### Crystals that contain copper: net spin moment per atom, volume per atom and density

Using VASP 6.6.1 with TPSS, we computed the net spin moment per atom, volume per atom and density of 6 crystals that contain copper. The table gives the values.

| crystal | net moment per atom (μB) | volume per atom (Å³) | density (g/cm³) |
|---|---|---|---|
| TiCu3 (Cu3Au type) | 0.29 | 13.105 | 7.555 |
| Co2Cu (P4/mmm) | 1.21 | 13.237 | 7.586 |
| MnAlCu2 (Heusler) | 0.88 | 12.653 | 6.857 |
| CoCu (Cmmm) | 0.81 | 11.206 | 9.075 |
| CoCu2SnTe4 (C2) | 0.00 | 28.147 | 6.011 |
| CoCu2SnSe4 (C2) | 0.00 | 23.042 | 5.591 |

There was a general trend in the table for the density to be higher when the net spin moment per atom was larger. Comparing Co2Cu with CoCu gave an exception. Co2Cu had a larger net spin moment per atom, 1.21 μB against 0.81 μB, and still a density that was lower, 7.586 g/cm³ against 9.075 g/cm³.